Crystals that contain fluorine: mean nearest-neighbour distance, band gap and maximum atomic spin moment

This table holds calculated mean nearest-neighbour distance, band gap and maximum atomic spin moment for 7 crystals that contain fluorine. The method is PBE+U, and the program is GPAW.

| crystal | structure | mean nearest-neighbour distance (Å) | band gap (eV) | max. spin moment of an atom (μB) |
|---|---|---|---|---|
| RbKVF6 | F-43m | 2.1294 | 0.000 | 1.1 |
| KNaVF6 | F-43m | 2.0506 | 0.000 | 1.1 |
| CuClF | half-Heusler | 2.4416 | 0.000 | 0.5 |
| CdCoF4 | Cmmm | 2.1008 | 2.089 | 2.7 |
| ZrVF6 | Fm-3m | 2.0295 | 3.125 | 2.7 |
| MnClF | half-Heusler | 2.5455 | 3.522 | 4.6 |
| Cs2NaCrF6 | Fm-3m | 2.2513 | 4.957 | 2.8 |

Crystals with a larger maximum atomic spin moment mostly have a larger band gap too. Compare MnClF and Cs2NaCrF6. The maximum atomic spin moment of MnClF is larger, 4.6 μB against 2.8 μB, but its band gap is smaller: 3.522 eV against 4.957 eV.